## Band gap and formation energy of crystals of space group Pmma that contain oxygen

PBE calculations in VASP gave the band gap and formation energy listed here for 11 crystals of space group Pmma that contain oxygen. Some of these crystals exist only on paper, and calculations like these cannot tell whether all of them can be made.

| crystal | band gap (eV) | formation energy (eV/atom) |
|---|---|---|
| InAu3O2 | 0.0 | −0.122 |
| InHg3O2 | 0.0 | −0.195 |
| InAg3O2 | 0.0 | −0.204 |
| HgPbO2 | 0.0 | −0.550 |
| ZnGeSnO4 | 0.0 | −1.292 |
| Li2BiSbO4 | 0.4 | −1.450 |
| TaWO5 | 0.0 | −2.349 |
| HfTiW2O8 | 0.0 | −2.464 |
| LaTiNO2 | 0.8 | −2.681 |
| LaLuAl2O6 | 4.3 | −3.287 |
| Sr2ZrHfO6 | 3.7 | −3.360 |

In most cases, a crystal with a larger band gap has a lower formation energy. Not all crystals follow this. Li2BiSbO4 has a larger band gap than HfTiW2O8 (0.4 eV against 0.0 eV) but a higher formation energy (−1.450 eV/atom against −2.464 eV/atom).

Crystals that contain indium (3 in the table) average −0.174 eV/atom in formation energy, the rest −2.179 eV/atom. InAu3O2 has the highest formation energy in the table, −0.122 eV/atom, and Sr2ZrHfO6 the lowest formation energy, −3.360 eV/atom.